Below are 6 crystals that contain sulfur. Their band gap and effective hole mass were calculated with revPBE+D3(BJ). The program was CP2K. The crystal structures were relaxed beforehand with PBEsol. The column with the mean atomic mass needs no calculation. The formula determines it.

```
crystal,band gap (eV),mean atomic mass (u),hole mass (mₑ)
MgCd3Se2S2 (Amm2),1.3,72.95,0.321
LiGaTeS (R3m),1.5,59.08,0.336
AlGaIn2S6 (P-6m2),0.4,51.87,0.836
GaCu2BS4 (I-4),1.8,41.98,0.872
Sr2SeSO6 (P-1),3.5,38.23,2.684
Sr2SeSO6 (Pm),3.8,38.23,2.873
```

As a rule, a larger band gap goes with a larger effective hole mass in this table. Not every pair follows the trend. For MgCd3Se2S2, the band gap is 1.3 eV and the effective hole mass is 0.321 mₑ. For AlGaIn2S6, they are 0.4 eV and 0.836 mₑ. So MgCd3Se2S2 has the larger band gap but the smaller effective hole mass. The mean band gap is 2.9 eV for the 3 crystals that contain selenium. It is 1.2 eV for the others. The largest band gap in the table belongs to Sr2SeSO6 (Pm), at 3.8 eV. The smallest belongs to AlGaIn2S6, at 0.4 eV. With revPBE+D3(BJ), calculated band gaps usually come out below the measured values. These calculations do not settle whether each crystal can be made. Several may exist only on paper.